For 9 crystals of space group Pmmm that contain oxygen, the table gives the lattice parameter b and density as calculated with PW91 in SIESTA 5.4.2.

| crystal | b (Å) | density (g/cm³) |
|---|---|---|
| Ti3GeO8 | 6.523 | 4.53 |
| Si3GeO8 | 6.073 | 4.61 |
| Ti2VWO8 | 6.586 | 5.88 |
| V3WO8 | 6.561 | 6.16 |
| GeSn3O8 | 6.734 | 6.27 |
| BaSrZrHfO6 | 5.917 | 6.69 |
| Nb3WO8 | 7.027 | 6.91 |
| Hf3GeO8 | 6.743 | 8.38 |
| Ta3WO8 | 7.041 | 10.04 |

- On the whole, the lattice parameter b rises with the density, though not in every case.
- The tendency does not hold for BaSrZrHfO6 and Ti2VWO8: the density of BaSrZrHfO6 is higher (6.69 g/cm³ against 5.88 g/cm³), but its lattice parameter b, 5.917 Å, is smaller than that of Ti2VWO8, 6.586 Å.
- In the table, the highest density belongs to Ta3WO8 (10.04 g/cm³) and the lowest density to Ti3GeO8 (4.53 g/cm³).

Volumes from PW91 are usually slightly larger than measured ones, which makes the densities slightly too low.